Here we collect 8 crystals of space group P-6m2 that contain phosphorus. For each one the table gives the lattice parameter a, elastic constant C13 and Young's modulus, calculated with SevenNet-l3i5 using SevenNet 0.13.0.

| crystal | a (Å) | C13 (GPa) | Young's modulus (GPa) |
|---|---|---|---|
| Ta2AsP | 3.3712 | 122 | 230 |
| Ti2PBr | 3.3763 | 36 | 172 |
| Fe2SbP | 3.6266 | 127 | 91 |
| Sr2NiCuP2 | 4.0295 | 44 | 89 |
| Fe2BiP | 3.3480 | 57 | 81 |
| Zn3AsP | 4.0422 | 32 | 60 |
| Ca3TiP2C | 3.7369 | 55 | 46 |
| Zn2PCl | 4.2506 | 41 | 37 |

Among these crystals, Ta2AsP has the highest Young's modulus (230 GPa) and Zn2PCl the lowest (37 GPa). If you compare pairs of crystals, the one with the higher Young's modulus mostly has the smaller lattice parameter a. An example that breaks the pattern: Ti2PBr (Young's modulus 172 GPa, lattice parameter a 3.3763 Å) and Fe2BiP (Young's modulus 81 GPa, lattice parameter a 3.3480 Å). Although the Young's modulus of Ti2PBr is higher, its lattice parameter a is larger.